### Crystals that contain silver and their calculated heat capacity at 300 K and Young's modulus

What follows is a table of 8 crystals that contain silver together with their heat capacity at 300 K and Young's modulus, each value calculated with PET-OMAD-S in UPET.

| crystal | structure | isobaric heat capacity at 300 K (J/(K·mol of atoms)) | Young's modulus (GPa) |
|---|---|---|---|
| Cs2AgSbCl6 | Fm-3m | 25.4 | 28 |
| MgAgBi | half-Heusler | 25.3 | 40 |
| NaAg3Cl4 | Pm-3m | 25.1 | 30 |
| Ag2F | CdI2 type | 24.9 | 71 |
| AgPt | P-3m1 | 24.7 | 163 |
| Ni2AgSn | Heusler | 24.6 | 92 |
| AgRh3 | Cu3Au type | 24.4 | 259 |
| Al2CuAgS4 | I-4 | 21.9 | 67 |

The highest Young's modulus in this set belongs to AgRh3 (259 GPa), and the lowest Young's modulus belongs to Cs2AgSbCl6 (28 GPa). In general, a higher Young's modulus goes along with a lower heat capacity at 300 K in these crystals, with some exceptions. A counterexample appears with AgPt and Al2CuAgS4: with 163 GPa against 67 GPa, AgPt has the higher Young's modulus, and still its heat capacity at 300 K is higher, at 24.7 J/(K·mol of atoms) compared with 21.9 J/(K·mol of atoms).